We calculated the Poisson's ratio and maximum zone-centre phonon frequency without LO shift of 12 crystals of space group Amm2 with PBEsol. The calculations were run in the unnamed code, and the results are collected in the table below.

```
crystal      Poisson's ratio  max. phonon at Γ, no LO shift (cm⁻¹)
Cu2AgSn                0.358                                202.47
MgZnCd2Te4             0.338                                256.59
MgZnCd2Se4             0.352                                292.54
TiTaGe2                0.362                                313.75
Al2In2BiAs3            0.293                                334.12
Al3CoNiCu              0.310                                392.34
TiNbSi4                0.230                                454.91
TiTa2N3                0.223                                591.11
Ta2WMoC4               0.257                                706.79
ScTaPb2O6              0.307                                741.56
ScVPb2O6               0.313                                813.60
VMnB2                  0.210                                813.64
```

The Poisson's ratio and the maximum zone-centre phonon frequency without LO shift tend to run in opposite directions here. Where the Poisson's ratio is higher, the maximum zone-centre phonon frequency without LO shift is mostly lower. ScVPb2O6 and TiNbSi4 show an exception. The Poisson's ratio is higher for ScVPb2O6 (0.313, against 0.230 for TiNbSi4), yet the maximum zone-centre phonon frequency without LO shift of ScVPb2O6 is higher: 813.60 cm⁻¹ against 454.91 cm⁻¹.